# Crystals of space group C2/m: band gaps

The table gives band gaps of 8 crystals of space group C2/m. These are calculated values, obtained with r2SCAN in GPAW. Structures were not relaxed in these runs. They had been relaxed earlier with PBEsol. The calculations do not give the mean atomic mass. The formula fixes it.

| crystal | mean atomic mass (u) | band gap (eV) |
|---|---|---|
| SiGe3O8 | 31.2 | 2.9 |
| V2Zn2O7 | 31.3 | 2.2 |
| BaNi2As2 | 80.9 | 0.0 |
| ZrHf2WC4 | 85.0 | 0.0 |
| CrAgO2 | 48.0 | 1.5 |
| Ti2SiGe | 49.1 | 0.0 |
| AlIn2Cu3O6 | 45.3 | 1.1 |
| TiAl | 37.4 | 0.0 |

Crystals with a larger band gap mostly have a lower mean atomic mass. Compare CrAgO2 and TiAl. Band gap: 1.5 eV and 0.0 eV. Mean atomic mass: 48.0 u and 37.4 u. So CrAgO2 has the larger band gap but the higher mean atomic mass. Grouped by whether they contain oxygen: mean band gap is 1.9 eV for the 4 that do and 0.0 eV for those that do not.